Calculated formation energy, mean nearest-neighbour distance, density and net spin moment per atom of crystals of space group P-6m2 that contain gold

The following table holds the formation energy, mean nearest-neighbour distance, density and net spin moment per atom of 6 crystals of space group P-6m2 that contain gold. All values come from calculations with PBEsol in the unnamed plane-wave code.

| crystal | formation energy (eV/atom) | mean nearest-neighbour distance (Å) | density (g/cm³) | net moment per atom (μB) |
|---|---|---|---|---|
| Gd2GaAu2As | -0.8578 | 2.74 | 11.2 | 2.37 |
| Gd2GaAu2Bi | -0.6849 | 2.85 | 12.0 | 2.42 |
| Nd2GaAu2Bi | -0.6680 | 2.88 | 11.1 | 1.21 |
| Gd2GaAu2P | -0.8769 | 2.70 | 10.9 | 2.38 |
| Gd2GaAu2Sb | -0.8059 | 2.79 | 11.1 | 2.36 |
| Th2CoAu3 | -0.4534 | 2.82 | 14.5 | 0.16 |

Sorting by mean nearest-neighbour distance, we find that the formation energy mostly rises along with it. A comparison of Gd2GaAu2Bi and Th2CoAu3 runs against this tendency. Gd2GaAu2Bi has the larger mean nearest-neighbour distance of the two (2.85 Å against 2.82 Å), while its formation energy (-0.6849 eV/atom) is lower than that of Th2CoAu3 (-0.4534 eV/atom). The mean nearest-neighbour distance is largest for Nd2GaAu2Bi, at 2.88 Å, and smallest for Gd2GaAu2P, at 2.70 Å. The mean nearest-neighbour distance rises steadily through the series Gd2GaAu2P 2.70 Å, Gd2GaAu2As 2.74 Å, Gd2GaAu2Sb 2.79 Å, Gd2GaAu2Bi 2.85 Å, in which one element descends its group.

We do not establish here that all of these crystals can be made. Some of them exist only on paper.